# Densities of states near the Fermi level in crystals that contain molybdenum

The densities of states near the Fermi level of 9 crystals that contain molybdenum were calculated with LDA, using GPAW, and are collected in the table. Before these calculations, all structures were relaxed with PBE. The mean atomic mass requires no calculation, since it is fixed by the chemical formula.

| crystal | mean atomic mass (u) | DOS within 0.2 eV of the Fermi level (states/eV per atom) |
|---|---|---|
| TiCu2Mo (Pmn2_1) | 68 | 1.13 |
| Co6WMo (P-6m2) | 79 | 0.93 |
| CrWMo2N4 (P-3m1) | 60 | 0.50 |
| W2MoSi6 (C2/m) | 70 | 0.09 |
| InMo6As (Pm-3) | 96 | 0.53 |
| TaMoCN (Pmm2) | 76 | 0.12 |
| Nb2WMo3 (Cmm2) | 110 | 0.55 |
| TiMoN2 (R-3m) | 43 | 0.56 |
| Co3Ru3WMo (P-6m2) | 95 | 0.84 |

Among the entries, the highest density of states near the Fermi level belongs to TiCu2Mo, at 1.13 states/eV per atom, and the lowest to W2MoSi6, at 0.09 states/eV per atom. In this set, mean atomic mass and density of states near the Fermi level do not appear to be related in any clear way.